### Mean nearest-neighbour distance and band gap calculated for crystals with the zinc-blende structure

Listed here are 10 crystals with the zinc-blende structure together with their mean nearest-neighbour distance and band gap, which were obtained from revPBE calculations in ABINIT.

| crystal | mean nearest-neighbour distance (Å) | band gap (eV) |
|---|---|---|
| AlAs | 2.4917 | 1.6 |
| InAs | 2.7031 | 0.0 |
| ZnSe | 2.5067 | 1.2 |
| NbP | 2.4294 | 0.0 |
| ZnTe | 2.7042 | 1.1 |
| GaP | 2.4003 | 1.5 |
| InP | 2.5972 | 0.4 |
| BN | 1.5702 | 4.6 |
| InSb | 2.8986 | 0.0 |
| AlN | 1.9088 | 3.4 |

There is a general tendency for the band gap to be smaller where the mean nearest-neighbour distance is larger. Compared with NbP, ZnTe has a larger mean nearest-neighbour distance (2.7042 Å vs. 2.4294 Å) and still a larger band gap (1.1 eV vs. 0.0 eV), contrary to the trend.

Band gaps calculated with revPBE are usually smaller than measured ones.